## Surface energy and mean nearest-neighbour distance across a set of films that contain silicon

We take 13 films that contain silicon and compare their surface energy and mean nearest-neighbour distance, calculated with PET-OMat-S using UPET.

```
crystal           crystal structure    film  surface energy (J/m²)  mean nearest-neighbour distance (Å)
SiN2(110)                      Pa-3   7.9 Å                   4.14                                 1.60
NiRuSi(10-10)                 P-62m  17.3 Å                   2.07                                 2.40
W3Si4Ge2(100)                  C2/m  16.0 Å                   1.82                                 2.60
Fe3NiSi2(010)                  Amm2   5.8 Å                   1.52                                 2.37
Ti2Si3Ge(001)                  P2/c   4.3 Å                   1.50                                 2.50
Ta2NbSi2Ge4(001)               C222   6.7 Å                   1.44                                 2.64
CoNiSi4(101)                 P4/mmm   9.3 Å                   1.31                                 2.30
NiPtSiGe(100)                Pmn2_1   7.0 Å                   1.27                                 2.34
PtSi(001)                      Pnma   6.0 Å                   1.24                                 2.45
HfSiO4(110)                I4_1/amd   9.2 Å                   1.22                                 1.73
Si2C(100)                      Imma   7.7 Å                   1.01                                 1.80
NiSiGe(110)            half-Heusler   4.0 Å                   0.96                                 2.34
Ti2SiTe6(010)                  C2/m   7.3 Å                   0.27                                 2.58
```

The largest mean nearest-neighbour distance belongs to Ta2NbSi2Ge4(001), at 2.64 Å, and the smallest mean nearest-neighbour distance to SiN2(110), at 1.60 Å. There is no clear pattern between surface energy and mean nearest-neighbour distance across these crystals. PtSi(001) and HfSiO4(110) match in surface energy, 1.24 J/m² to 1.22 J/m², yet differ clearly in mean nearest-neighbour distance, 2.45 Å to 1.73 Å.